Calculated density of states near the Fermi level, mean nearest-neighbour distance, product of resistivity and mean free path and basal-plane Drude plasma energy for crystals that contain carbon

Calculated values of the density of states near the Fermi level, mean nearest-neighbour distance, product of resistivity and mean free path and basal-plane Drude plasma energy are reported for 9 crystals that contain carbon. All calculations were performed with the unnamed plane-wave code at the PBEsol level.

| crystal | structure | DOS within 0.2 eV of the Fermi level (states/eV per atom) | mean nearest-neighbour distance (Å) | resistivity × mean free path (×10⁻¹⁶ Ω m²) | basal-plane Drude plasma energy (eV) |
|---|---|---|---|---|---|
| HfMoCN | P3m1 | 0.357 | 2.1986 | 16.1 | 4.23 |
| NbSi2C3 | P3m1 | 0.495 | 1.9280 | 14.8 | 3.03 |
| TiMoC | R3m | 0.722 | 2.0888 | 13.1 | 3.35 |
| HfTiAsC | P4/mmm | 0.413 | 2.3845 | 12.1 | 4.66 |
| ZrHfCN | R3m | 0.240 | 2.2827 | 10.4 | 6.69 |
| YC2 | I4/mmm | 0.254 | 1.6747 | 10.3 | 6.57 |
| Zr2NbCN2 | P3m1 | 0.311 | 2.2449 | 9.4 | 6.60 |
| Ti2VCN2 | P3m1 | 0.441 | 2.0758 | 9.1 | 5.25 |
| ReC2 | P6_3/mmc | 0.397 | 2.1074 | 6.8 | 7.22 |

As a general tendency, crystals whose density of states near the Fermi level is higher have a lower basal-plane Drude plasma energy. One counterexample is found in ReC2, whose density of states near the Fermi level is higher than that of YC2 (0.397 states/eV per atom against 0.254 states/eV per atom) while its basal-plane Drude plasma energy is higher (7.22 eV against 6.57 eV). A mean density of states near the Fermi level of 0.525 states/eV per atom is found for the 3 crystals that contain titanium, and of 0.342 states/eV per atom for the others.

The synthesisability of these crystals is not addressed by calculations of this type, and a number of them are purely hypothetical.